Table of maximum shift of a host atom, outward shift of the neighbours and density of states near the Fermi level for a set of point defects in crystals that contain zirconium

For this screening we calculated the maximum shift of a host atom, outward shift of the neighbours and density of states near the Fermi level of 7 point defects in crystals that contain zirconium using r2SCAN+rVV10 as implemented in the unnamed plane-wave code, and the results are collected in the table.

```
crystal,crystal structure,defect,max. shift of a host atom (Å),mean outward shift of neighbours (Å),DOS within 0.4 eV of the Fermi level (states/eV per atom)
ZrV2,cubic Laves,"Zr-on-V antisite, cell of 24 atoms",0.173,0.166,1.68
Zr2V2SiGe,P4mm,"Ge-on-Zr antisite (5-fold site), cell of 24 atoms",0.195,0.030,0.53
ZrMoTe4,P2_1/m,"Te vacancy (site 4 of 4), cell of 23 atoms",0.211,0.149,0.41
ZrTiN2,P4/mmm,"Ti vacancy, cell of 31 atoms",0.130,0.129,0.40
ZrHfN2,P4/mmm,"Hf vacancy, +1% biaxial strain in the (001) plane, cell of 31 atoms",0.084,0.084,0.29
ZrHf3C4,Pmmm,"Hf vacancy (site 1 of 2), cell of 31 atoms",0.116,0.109,0.24
Zr4HfC2N3,R3m,"Zr vacancy (site 1 of 4), cell of 29 atoms",0.130,0.115,0.21
```

At the top of the range, the maximum shift of a host atom of the Te vacancy in ZrMoTe4 is largest, at 0.211 Å. At the bottom sits the Hf vacancy in ZrHfN2, with 0.084 Å. Sorting the table by maximum shift of a host atom shows that the density of states near the Fermi level mostly increases along with it, in the sense that a larger maximum shift of a host atom tends to go with a higher density of states near the Fermi level. Compare the Te vacancy in ZrMoTe4 with the Zr-on-V antisite in ZrV2: the maximum shift of a host atom is larger for the Te vacancy in ZrMoTe4 (0.211 Å against 0.173 Å), while the density of states near the Fermi level is lower (0.41 states/eV per atom against 1.68 states/eV per atom). Of all the crystals, 3 contain hafnium. Their mean maximum shift of a host atom is 0.110 Å, against 0.177 Å for the remaining ones.